The table lists volume per atom and maximum zone-centre phonon frequency without LO shift for 15 crystals of three elements. We compute every value with PET-OMat-S, running UPET.

```
crystal,structure,volume per atom (Å³),"max. phonon at Γ, no LO shift (cm⁻¹)"
VRuN2,P4/mmm,9.42,487.3
NiCuAg,P3m1,13.47,244.7
CuAuBr2,R-3m,21.77,136.1
CuBiTe2,R3m,33.39,170.5
FeCoC4,R-3m,7.85,572.2
HfTi3S8,I-42m,19.22,401.0
MnCrSi2,Pmn2_1,11.88,457.4
Fe4Ni3Pt,C2/m,11.94,286.4
TiNb4N5,C2/m,10.79,618.8
Ga5As2P3,Cm,21.98,353.6
Sc5GaN6,C2/m,11.29,649.1
Ru4Ge3Sn,R3,15.39,267.5
Ti2V3Ge3,P6_3/mcm,15.03,410.8
ZrNbSi2,Immm,17.09,370.7
Ni3P2Cl2,C2/m,15.14,370.4
```

The maximum zone-centre phonon frequency without LO shift runs from 136.1 cm⁻¹ for CuAuBr2 up to 649.1 cm⁻¹ for Sc5GaN6. Volume per atom and maximum zone-centre phonon frequency without LO shift tend to pull in opposite directions here: a larger volume per atom usually comes with a lower maximum zone-centre phonon frequency without LO shift. Take HfTi3S8 and NiCuAg. The volume per atom of HfTi3S8 is larger, 19.22 Å³ against 13.47 Å³, but its maximum zone-centre phonon frequency without LO shift, 401.0 cm⁻¹, is higher than that of NiCuAg, 244.7 cm⁻¹. We also see it for ZrNbSi2 compared with Fe4Ni3Pt: ZrNbSi2 has the larger volume per atom, 17.09 Å³ to 11.94 Å³, while its maximum zone-centre phonon frequency without LO shift of 370.7 cm⁻¹ is higher than the 286.4 cm⁻¹ we get for Fe4Ni3Pt. We get a mean maximum zone-centre phonon frequency without LO shift of 183.8 cm⁻¹ for the 3 crystals that contain copper and 437.1 cm⁻¹ for all the others. Compare CuAuBr2 and Ga5As2P3. Their volume per atom is nearly equal (21.77 Å³ and 21.98 Å³), while their maximum zone-centre phonon frequency without LO shift is clearly apart (136.1 cm⁻¹ and 353.6 cm⁻¹).